The table lists the densities of states near the Fermi level of 20 crystals that contain indium, as calculated with PBEsol in VASP. The calculations were performed on structures previously relaxed at the PBE level. The mean atomic mass given in the table is derived from the formula, not from the calculations.

\begin{tabular}{lrr}
\hline
crystal & mean atomic mass (u) & DOS within 0.2 eV of the Fermi level (states/eV per atom) \\
\hline
NbIn7 (Im-3m) & 112.1 & 0.86 \\
Zr2InSe3 (P-3m1) & 89.0 & 0.59 \\
In6CS (P-6m2) & 91.6 & 0.57 \\
InNiAu (P6\_3/mmc) & 123.5 & 0.57 \\
Zr2Al3In3 (P-4m2) & 76.0 & 0.52 \\
In3Ni2Cu2Sn (Pmm2) & 88.5 & 0.50 \\
Zr2InS3 (P-3m1) & 65.6 & 0.49 \\
In6GeS (P-6m2) & 99.2 & 0.42 \\
In4CuPd (I422) & 104.9 & 0.42 \\
In2Ag3Bi2 (C2/m) & 138.7 & 0.40 \\
TaInS2 (P6\_3/mmc) & 90.0 & 0.40 \\
InAg2Sn (P-6m2) & 112.3 & 0.40 \\
InCuAu (Imma) & 125.1 & 0.36 \\
In3Ni2 (P-3m1) & 92.4 & 0.35 \\
In2Ag3Sn2 (C2/m) & 113.0 & 0.35 \\
In2Te3 (R-3m) & 122.5 & 0.31 \\
In3NiAg (P3m1) & 102.2 & 0.29 \\
Mn2In2N3Cl3 (P-6m2) & 48.8 & 0.18 \\
In5AsN4 (Imm2) & 70.5 & 0.10 \\
In2Te2S (Cm) & 103.4 & 0.09 \\
\hline
\end{tabular}

Among the crystals listed, NbIn7 has the highest density of states near the Fermi level, at 0.86 states/eV per atom, and In2Te2S the lowest, at 0.09 states/eV per atom. The values in the table give no indication of a clear link between the mean atomic mass and the density of states near the Fermi level.